**Degrees of spin polarisation near the Fermi level for crystals of space group R-3m**

We calculated degrees of spin polarisation near the Fermi level for 12 crystals of space group R-3m. The method was PBE. The program was CP2K. The results are listed below. The structures used here come from an earlier relaxation with PBEsol. The mean atomic mass is not a result of the calculations. It follows from the formula.

| crystal | mean atomic mass (u) | degree of spin polarisation (%) |
|---|---|---|
| Ti4FeCuIr2 | 86.91 | 33 |
| Fe3Mo3Sn2 | 86.60 | 9 |
| CoRh | 80.92 | 15 |
| Ga2Fe3Mo3 | 74.35 | 19 |
| Co3Ge2S2 | 55.17 | 34 |
| HfCr4C5 | 44.65 | 37 |
| ZrCoN2 | 44.54 | 98 |
| CrMoN2 | 43.99 | 37 |
| CrMoC2 | 42.99 | 26 |
| AlCo | 42.96 | 49 |
| NaVS2 | 34.51 | 100 |
| TiOF | 27.62 | 100 |

The mean atomic masses mostly run against the degrees of spin polarisation near the Fermi level. A crystal with a higher degree of spin polarisation near the Fermi level usually has a lower mean atomic mass. Compare HfCr4C5 with CrMoC2. The degree of spin polarisation near the Fermi level of HfCr4C5, 37 %, is higher than the 26 % of CrMoC2. The mean atomic mass of HfCr4C5, 44.65 u, is higher than the 42.99 u of CrMoC2. This goes against the tendency.